# Crystals that contain iron: calculated net spin moment per atom, density of states near the Fermi level and degree of spin polarisation near the Fermi level

The following table reports calculated net spin moment per atom, density of states near the Fermi level and degree of spin polarisation near the Fermi level for 16 crystals that contain iron, obtained with AM05 in VASP 6.6.1. The crystal structures used in these calculations had been relaxed beforehand with PBE. The column for the mean atomic mass contains values derived from the chemical formulae, not from the calculations.

| crystal | net moment per atom (μB) | DOS within 0.2 eV of the Fermi level (states/eV per atom) | mean atomic mass (u) | degree of spin polarisation (%) |
|---|---|---|---|---|
| FeNi2Pt (P-6m2) | 1.06 | 1.078 | 92.1 | 63.8 |
| FePd (R-3m) | 1.58 | 0.936 | 81.1 | 69.4 |
| Fe4Ni2Pt (R-3m) | 1.85 | 1.188 | 76.5 | 74.8 |
| Fe5CuRh4 (P4/m) | 1.95 | 0.989 | 75.4 | 76.5 |
| Fe5NiRh4 (P4/m) | 2.02 | 1.188 | 75.0 | 80.0 |
| Fe3Pd (Cu3Au type) | 2.14 | 1.151 | 68.5 | 74.7 |
| KFe2As2 (I4/mmm) | 0.29 | 0.890 | 60.1 | 66.8 |
| FeCo3 (P4/mmm) | 1.88 | 1.107 | 58.2 | 69.5 |
| Fe4CoNi2 (R-3m) | 1.98 | 1.239 | 57.1 | 74.9 |
| MnFeNi2 (C2/m) | 1.39 | 1.565 | 57.0 | 7.2 |
| MnFe4Ni2 (R-3m) | 2.02 | 1.557 | 56.5 | 29.4 |
| Cr2FeAuO4 (C2/m) | 1.13 | 0.479 | 52.6 | 96.8 |
| CaNbFePbO6 (F-43m) | 0.48 | 0.201 | 49.2 | 6.5 |
| Fe4C (P-43m) | 1.67 | 1.008 | 47.1 | 62.6 |
| LiFeAs (P4/nmm) | 0.39 | 0.807 | 45.9 | 34.9 |
| SrCaNbFeO6 (F-43m) | 0.47 | 0.246 | 37.2 | 7.7 |

For the majority of entries, a crystal whose net spin moment per atom is larger than that of another also has a higher density of states near the Fermi level. For Fe5CuRh4 and MnFeNi2 the trend is reversed: Fe5CuRh4 has the larger net spin moment per atom of the two (1.95 μB against 1.39 μB), while its density of states near the Fermi level is lower (0.989 states/eV per atom against 1.565 states/eV per atom). A mean density of states near the Fermi level of 0.309 states/eV per atom is found for the 3 crystals that contain oxygen, and one of 1.131 states/eV per atom for all others. Values of the density of states near the Fermi level span the interval between 0.201 states/eV per atom, found for CaNbFePbO6, and 1.565 states/eV per atom, found for MnFeNi2.